The following table contains calculated values of the change in volume per atom, maximum gap near the Fermi level and distance to the site's neighbours for 14 point defects in crystals that contain oxygen. The calculations were carried out in SIESTA 5.4.2 with PBE+D3.

```
crystal    crystal structure                                             defect  change in volume (%)  max. gap near the Fermi level (eV)  mean distance to neighbours (Å)
MgZn4O5                I-4m2                                             20% Cl                17.531                                 1.2                           2.5664
MgZnO2                    Cm  11.1% La, −2% biaxial strain in the (10-10) plane                 3.243                                 1.6                           2.2663
NaLiAl2O4                 Pc                         Zn-doped, cell of 32 atoms                 2.188                                 3.2                           2.1791
MgZn3O4                I-42m                         In-doped, cell of 32 atoms                 3.163                                 1.1                           2.1394
SnSiO4                  Cmmm                         Sb-doped, cell of 24 atoms                 1.901                                 0.5                           2.1126
MgZn5O6                 P3m1                                            5.56% N                 0.593                                 1.1                           2.0218
Mg2Zn3O5                 R3m                                            6.67% N                 0.043                                 1.0                           1.9677
SiO2                  P6_322                         Sn-doped, cell of 36 atoms                 2.455                                 3.4                           1.9669
GeSnO4                  Cmmm                         Al-doped, cell of 24 atoms                -0.372                                 0.7                           1.9514
Mg6ZnSnO8               C2/m                                           16.7% Al                 1.290                                 1.4                           1.9441
Zn2CdO3                 P3m1                         Ga-doped, cell of 36 atoms                -1.665                                 0.2                           1.8921
ZnO                 wurtzite                                           12.5% Al                -0.239                                 1.0                           1.8321
SrCu2O2             I4_1/amd                                            12.5% N                 0.251                                 1.5                           1.8281
GeO2                  P3_221                                           16.7% Al                -0.031                                 2.8                           1.7787
```

The distance to the site's neighbours ranges from 1.7787 Å for GeO2 with 16.7% Al to 2.5664 Å for MgZn4O5 with 20% Cl. As a rule, the crystals with the larger distance to the site's neighbours are also those with the larger change in volume per atom. Al-doped GeSnO4 and SrCu2O2 with 12.5% N run against this tendency. Although Al-doped GeSnO4 has the larger distance to the site's neighbours (1.9514 Å, compared with 1.8281 Å for SrCu2O2 with 12.5% N), its change in volume per atom of -0.372 % is smaller than the 0.251 % of SrCu2O2 with 12.5% N. Another deviation is observed for Mg2Zn3O5 with 6.67% N relative to Mg6ZnSnO8 with 16.7% Al. The distance to the site's neighbours of Mg2Zn3O5 with 6.67% N is larger (1.9677 Å versus 1.9441 Å), whereas the change in volume per atom of Mg2Zn3O5 with 6.67% N, at 0.043 %, is smaller than that of Mg6ZnSnO8 with 16.7% Al, at 1.290 %. Taken together, the 6 crystals that contain magnesium give a mean distance to the site's neighbours of 2.1509 Å, the remaining ones a mean of 1.9426 Å.